The following 8 crystals of three elements were calculated with r2SCAN+D3(BJ) in the unnamed plane-wave code, and the table reports their mean nearest-neighbour distance, band gap and density. The mean atomic mass given in the table is derived from the composition alone.

```
crystal          structure  mean nearest-neighbour distance (Å)  band gap (eV)  mean atomic mass (u)  density (g/cm³)
BaSrTe2             P4/mmm                                3.428            2.0                120.04              4.9
BaSr3O8               Immm                                1.854            3.3                 44.02              5.1
ScInO3                R-3c                                2.048            2.6                 41.55              5.7
ZnGa2O4             spinel                                1.970            3.3                 38.40              6.2
Ta2PdSe5              Cmcm                                2.546            0.0                107.90              7.8
GaInO2            P6_3/mmc                                2.057            0.0                 54.14              7.2
SrCaO4                I422                                1.837            3.3                 31.95              4.3
AgWO3     cubic perovskite                                2.105            0.0                 67.94              9.6
```

There is a general tendency for the mean atomic mass to increase along with the mean nearest-neighbour distance, with some departures from it. The trend does not hold for ScInO3 and BaSr3O8. Although the mean nearest-neighbour distance of ScInO3 is larger (2.048 Å compared with 1.854 Å), its mean atomic mass of 41.55 u is lower than the 44.02 u of BaSr3O8. The mean nearest-neighbour distance is largest for BaSrTe2 and smallest for SrCaO4, with values of 3.428 Å and 1.837 Å respectively.